Calculated values of longitudinal speed of sound, density and band gap, crystals of four elements

Below are the longitudinal speed of sound, density and band gap of 9 crystals of four elements. All values come from r2SCAN calculations run in VASP.

| crystal | structure | longitudinal speed of sound (km/s) | density (g/cm³) | band gap (eV) |
|---|---|---|---|---|
| LuYB4C4 | P4/m | 7.812 | 5.912 | 0.00 |
| PdPt3Te5Se3 | R3 | 3.753 | 9.529 | 0.00 |
| MgHg3Se2S2 | R3m | 3.362 | 6.528 | 0.00 |
| Mg2SiSnAs4 | I-4 | 4.919 | 4.038 | 1.55 |
| LaNbGe2O8 | I-4m2 | 6.906 | 5.487 | 2.85 |
| Th2BrN2Cl | P4mm | 3.812 | 8.156 | 2.91 |
| Mg3Be2Se4S | I-4m2 | 5.374 | 3.373 | 3.39 |
| Sr2NbAlO6 | Fm-3m | 7.891 | 5.497 | 3.46 |
| ZrTiAl4O10 | Amm2 | 8.814 | 3.969 | 3.62 |

There is a positive tendency: where the longitudinal speed of sound is higher, the band gap is usually larger. Compare LuYB4C4 and Th2BrN2Cl: the longitudinal speed of sound is 7.812 km/s for LuYB4C4 and 3.812 km/s for Th2BrN2Cl, so LuYB4C4 has the higher longitudinal speed of sound. Its band gap is nevertheless smaller, at 0.00 eV against 2.91 eV. Crystals that contain oxygen, 3 in total, average 7.870 km/s in longitudinal speed of sound, compared with 4.839 km/s for the remaining ones.